For 8 crystals that contain chlorine, the maximum zone-centre phonon frequency without LO shift, effective electron mass, minimum direct gap and shear modulus were calculated with rev-vdW-DF2, using VASP 6.6.1, and are collected in the table.

```
crystal,"max. phonon at Γ, no LO shift (cm⁻¹)",electron mass (mₑ),minimum direct gap (eV),shear modulus (GPa)
MgZnCl4 (P-4m2),405,0.436,3.98,9
Hg2ICl (I4mm),229,0.309,2.26,6
MgCl2 (R-3m),343,0.369,5.41,14
MgCl2 (CdI2 type),344,0.368,5.39,13
CdCl2 (R-3m),223,0.352,3.45,11
CdPbCl4 (P2/m),207,0.691,3.53,9
SnPbCl4 (R-3m),197,0.669,2.65,8
La2GeCl2 (R-3m),201,0.350,0.46,16
```

Crystals with a higher maximum zone-centre phonon frequency without LO shift mostly have a larger minimum direct gap as well. One exception is given by MgZnCl4 and MgCl2 (R-3m), with values of maximum zone-centre phonon frequency without LO shift of 405 cm⁻¹ and 343 cm⁻¹ and values of minimum direct gap of 3.98 eV and 5.41 eV. Here the crystal with the higher maximum zone-centre phonon frequency without LO shift, MgZnCl4, has the smaller minimum direct gap. At the top of the range in maximum zone-centre phonon frequency without LO shift stands MgZnCl4 with 405 cm⁻¹. At the bottom stands SnPbCl4 with 197 cm⁻¹.